We calculated the surface energy and mean nearest-neighbour distance of 16 films that contain indium with PET-OMAD-S, using UPET, and the results are collected in the table.

| crystal | crystal structure | film | surface energy (J/m²) | mean nearest-neighbour distance (Å) |
|---|---|---|---|---|
| GaIn2Sb3(010) | Imm2 | 13.5 Å | 0.4 | 2.72 |
| Al2InSbAs2(100) | Imm2 | 4.2 Å | 0.5 | 2.49 |
| Al2InAs3(11-20) | P3m1 | 8.2 Å | 0.6 | 2.47 |
| AlIn4P5(100) | I-4 | 13.9 Å | 1.0 | 2.47 |
| YScInN3(010) | Imm2 | 9.5 Å | 1.0 | 2.26 |
| GaIn3As4(010) | Cm | 4.2 Å | 0.5 | 2.51 |
| In2PN(11-20) | P3m1 | 5.8 Å | 0.7 | 2.21 |
| Li3In(100) | I4/mmm | 8.4 Å | 0.6 | 2.83 |
| AlGa2In2As5(100) | Imm2 | 8.2 Å | 0.6 | 2.49 |
| InCuSe2(110) | I-42d | 4.1 Å | 0.3 | 2.41 |
| InSn(010) | C2/m | 6.7 Å | 0.4 | 3.12 |
| InAs(110) | zinc blende | 6.4 Å | 0.5 | 2.63 |
| ScInN2(11-20) | R-3m | 4.9 Å | 2.3 | 2.18 |
| AlGa3InP5(11-20) | R3m | 3.9 Å | 0.7 | 2.31 |
| In4Cu(110) | Ccce | 5.5 Å | 0.5 | 2.64 |
| GaInN2(010) | Cm | 6.7 Å | 1.5 | 1.94 |

The mean nearest-neighbour distance spans from 1.94 Å for GaInN2(010) up to 3.12 Å for InSn(010). As a rule, though not a strict one, the crystals with a larger mean nearest-neighbour distance are those with a lower surface energy. One exception is Li3In(100) compared with InCuSe2(110). Although the mean nearest-neighbour distance of Li3In(100) is larger, at 2.83 Å against 2.41 Å, its surface energy of 0.6 J/m² is higher than the 0.3 J/m² of InCuSe2(110). Compare In2PN(11-20) with ScInN2(11-20). The mean nearest-neighbour distance is almost equal (2.21 Å against 2.18 Å), while the surface energy is 0.7 J/m² for the one and 2.3 J/m² for the other.